Here we turn to 8 point defects in crystals that contain cobalt, whose density of states near the Fermi level, distance to the site's neighbours, change in volume per atom and maximum atomic spin moment were calculated with r2SCAN. All calculations were made in VASP, and the table below sets out the results.

| crystal | crystal structure | defect | DOS within 0.4 eV of the Fermi level (states/eV per atom) | mean distance to neighbours (Å) | change in volume (%) | max. spin moment of an atom (μB) |
|---|---|---|---|---|---|---|
| CoPtO2 | R-3m | 25% Cu | 0.24 | 1.97 | 1.61 | 0.8 |
| Co | P6_3/mmc | 25% Fe | 0.85 | 2.51 | 3.00 | 2.8 |
| AlFeCo2 | Heusler | Ir-doped, cell of 32 atoms | 0.33 | 2.52 | 1.61 | 2.9 |
| Fe3Co5Pd2 | P3m1 | 16.7% Al | 0.91 | 2.60 | 0.77 | 3.0 |
| FeCo | CsCl type | Be-doped, cell of 32 atoms | 0.49 | 2.44 | -0.56 | 3.0 |
| TaCo6W | P4/mmm | Fe-doped, cell of 32 atoms | 0.67 | 2.50 | 0.75 | 3.1 |
| CoNiB | Ima2 | 25% Mn | 0.66 | 2.50 | 2.57 | 3.3 |
| MnFeCo3Ni3 | P4mm | 8.33% Pd | 0.73 | 2.56 | 1.53 | 3.5 |

The distance to the site's neighbours tends to follow the density of states near the Fermi level. Crystals whose density of states near the Fermi level is higher mostly show a larger distance to the site's neighbours, though not in every case. Fe-doped TaCo6W is an exception: its density of states near the Fermi level is higher than that of Ir-doped AlFeCo2 (0.67 states/eV per atom against 0.33 states/eV per atom), yet its distance to the site's neighbours is smaller, 2.50 Å against 2.52 Å. The highest density of states near the Fermi level in the table belongs to Fe3Co5Pd2 with 16.7% Al (0.91 states/eV per atom), the lowest to CoPtO2 with 25% Cu (0.24 states/eV per atom).